### Density and volume per atom across crystals that contain selenium

Table entries give the density and volume per atom for 16 crystals that contain selenium. These values come from r2SCAN+rVV10 calculations carried out in the unnamed plane-wave code. The mean atomic mass is not a calculated result. It follows directly from the chemical formula.

```
crystal             density (g/cm³)  volume per atom (Å³)  mean atomic mass (u)
PbSe (I4/mmm)                   8.2                28.962                 143.1
Ge2Bi2Te4Se (Cm)                6.7                31.579                 128.1
W3MoTe4Se4 (Pm)                 8.3                24.456                 122.8
In5SbTe7Se2 (P3m1)              6.4                30.179                 116.5
Ge2Sb4Te7Se (Cm)                6.2                30.517                 114.6
TaSnSe4 (P2/m)                  6.8                25.076                 102.6
WSeS (P3m1)                     8.4                19.352                  98.3
NiWSe4 (P2/c)                   8.2                18.940                  93.1
GaInSe2 (Cm)                    5.6                25.311                  85.6
VSbSe4 (P-6m2)                  5.8                23.428                  81.4
Cu2ZnSnSe4 (I-4)                5.7                22.768                  78.4
Mo2Se3S (P-3m1)                 6.4                19.980                  76.8
NbMoSe3S (Pmm2)                 6.1                20.781                  76.3
WMo3SeS7 (P3m1)                 5.8                18.383                  64.6
MgSc2Se4 (R-3m)                 3.7                27.361                  61.4
Se2C (rutile)                   3.1                30.420                  56.7
```

The density ranges from 3.1 g/cm³ for Se2C to 8.4 g/cm³ for WSeS. A higher mean atomic mass usually goes together with a higher density in this table. The tendency does not hold for Ge2Bi2Te4Se and WSeS. Of the two, Ge2Bi2Te4Se has the higher mean atomic mass, at 128.1 u compared with 98.3 u. Its density, however, is lower: 6.7 g/cm³ compared with 8.4 g/cm³. Of the two, Ge2Bi2Te4Se is the less dense, although its atoms are heavier. The reason is that its atoms take up more room, with a volume per atom of 31.579 Å³ against 19.352 Å³ for WSeS. Density is the mean atomic mass divided by the volume per atom. The larger volume therefore outweighs the higher mass.